Using CP2K with PBE, I obtained density of states near the Fermi level and maximum atomic spin moment for 8 crystals of space group P2/m. These are listed in the table. The crystal structures were relaxed beforehand with rev-vdW-DF2.

```
crystal     DOS within 0.2 eV of the Fermi level (states/eV per atom)  max. spin moment of an atom (μB)
CrPtTe4                                                         0.366                             3.357
NbCrSe4                                                         0.390                             2.963
CrPtS4                                                          0.427                             2.931
NbCrSe2S2                                                       0.351                             2.856
HfVTe4                                                          0.504                             2.010
NbCrTe4                                                         0.900                             0.043
NbFeTe2Se2                                                      0.760                             0.000
NbFeSe2S2                                                       0.628                             0.000
```

I separated the 5 crystals that contain chromium from the rest. Their mean maximum atomic spin moment is 2.430 μB, that of the rest 0.670 μB. Crystals with a higher density of states near the Fermi level mostly have a smaller maximum atomic spin moment. An exception is NbCrSe4: its density of states near the Fermi level (0.390 states/eV per atom) is higher than that of NbCrSe2S2 (0.351 states/eV per atom), yet its maximum atomic spin moment (2.963 μB) is larger than that of NbCrSe2S2 (2.856 μB). Whether every crystal listed here can actually be made is not settled by calculations of this kind. Some are known only on paper.